## Notes on films that contain silicon: ionisation energy and band gap

Each row is one of 14 films that contain silicon. The columns hold the ionisation energy and band gap. We calculated them in GPAW with PBE0@PBE. The geometry of each crystal was relaxed earlier, using PBEsol.

```
crystal        crystal structure              film  ionisation energy (eV)  band gap (eV)
MgSiN2(100)               Pna2_1             7.9 Å                   6.114            4.2
Si3GeSn2(100)              I-4m2   4.1 Å, H-capped                   5.593            2.8
SiO2(110)                 C222_1             4.4 Å                  10.116            8.1
Si5Ge(010)                  Imm2  17.4 Å, H-capped                   5.204            2.0
Si2Ge(100)                  C2/m  11.7 Å, H-capped                   5.266            2.2
Si3Ge2(001)                 C2/m   5.3 Å, H-capped                   6.038            3.6
SiTe2(110)                 I-42d            15.5 Å                   6.212            2.2
SiGeO4(010)               P2_1/c             8.7 Å                  10.280            5.5
Y2Si2O7(110)                C2/m            10.7 Å                   8.039            6.7
HfSiO4(110)             I4_1/amd             4.6 Å                   9.509            6.6
KAgSiO3(001)                C2/c             5.0 Å                   5.985            4.8
SiS2(110)                  I-42d            13.3 Å                   7.890            4.3
SnSiO4(010)                 Cmmm             9.7 Å                   8.693            3.8
Si2N2O(010)               Cmc2_1            11.0 Å                   7.917            5.4
```

Of all crystals here, SiO2(110) has the largest band gap: 8.1 eV. Si5Ge(010) has the smallest band gap: 2.0 eV. Compare the band gap with the ionisation energy. On the whole, a larger band gap comes with a higher ionisation energy. KAgSiO3(001) and SiTe2(110) break the pattern. KAgSiO3(001) has the larger band gap, at 4.8 eV against 2.2 eV. Its ionisation energy, 5.985 eV, is lower than the 6.212 eV of SiTe2(110). The 7 crystals that contain oxygen have a mean band gap of 5.8 eV. For the others the mean is 3.0 eV.